The following table contains calculated volume per atom, longitudinal speed of sound and formation energy for 10 crystals of three elements. All calculations used MACE-MPA-0 and were run in MACE.

```
crystal	structure	volume per atom (Å³)	longitudinal speed of sound (km/s)	formation energy (eV/atom)
Al2SbAs	P3m1	26.4	5.0	-0.2928
SiGe2Sn	P-4m2	25.0	4.3	0.0800
Zr2SeC	P6_3/mmc	16.6	6.3	-1.2010
Na3LiO2	Ibam	15.5	4.9	-1.2239
Al2NiRh	P4/mmm	12.8	6.5	-0.8666
Zn2CuO3	P3m1	12.2	5.4	-1.2051
HfVNi6	P-6m2	12.1	5.5	-0.3427
NbCo6Mo	P-6m2	11.9	6.3	-0.0898
ZrTa2N3	I4/mmm	11.5	6.4	-1.2190
AlInO3	Imma	10.3	7.0	-2.3608
```

AlInO3 shows the highest longitudinal speed of sound of all entries, 7.0 km/s. At the other end of the range lies SiGe2Sn, with 4.3 km/s. Crystals with a larger volume per atom generally have a lower longitudinal speed of sound, although the trend is not without exceptions. A comparison of Zr2SeC and Zn2CuO3 runs against this tendency. Zr2SeC has the larger volume per atom of the two (16.6 Å³ against 12.2 Å³), while its longitudinal speed of sound (6.3 km/s) is higher than that of Zn2CuO3 (5.4 km/s).